**The maximum gap near the Fermi level and distance to the site's neighbours of scandium-doped crystals that contain oxygen**

We calculated the maximum gap near the Fermi level and distance to the site's neighbours of 11 scandium-doped crystals that contain oxygen. The calculations used PBEsol and were run in VASP 6.6.1.

| crystal | crystal structure | defect | max. gap near the Fermi level (eV) | mean distance to neighbours (Å) |
|---|---|---|---|---|
| Al3GaO6 | R3 | Sc-doped, cell of 40 atoms | 4.65 | 2.0654 |
| ZrHf3O8 | Pmm2 | Sc-doped, cell of 24 atoms | 4.33 | 2.0922 |
| LaAlO3 | R-3c | Sc-doped, cell of 40 atoms | 4.17 | 2.0314 |
| YH3O3 | P6_3 | Sc-doped, cell of 28 atoms | 3.94 | 2.3668 |
| ZrO2 | P4_2/nmc | Sc-doped, cell of 24 atoms | 3.89 | 2.0867 |
| TiSnPb2O6 | P4mm | Sc-doped, cell of 40 atoms | 2.38 | 2.1057 |
| GaIn3O6 | R3 | Sc-doped, cell of 40 atoms | 1.58 | 2.1386 |
| InGaZnO4 | R3m | Sc-doped, cell of 28 atoms | 1.48 | 2.1415 |
| La2Pt2O7 | Fd-3m | Sc-doped, cell of 44 atoms | 0.91 | 2.3218 |
| ZnO | wurtzite | Sc-doped, cell of 36 atoms | 0.83 | 1.9922 |
| SnSO | P2_13 | Sc-doped, cell of 24 atoms | 0.57 | 2.0867 |

The maximum gap near the Fermi level is largest for Sc-doped Al3GaO6 (4.65 eV) and smallest for Sc-doped SnSO (0.57 eV). No clear link between the distance to the site's neighbours and the maximum gap near the Fermi level appears in these results. Sc-doped ZrHf3O8 and Sc-doped TiSnPb2O6 are close in distance to the site's neighbours, at 2.0922 Å and 2.1057 Å. In maximum gap near the Fermi level they are far apart, at 4.33 eV and 2.38 eV.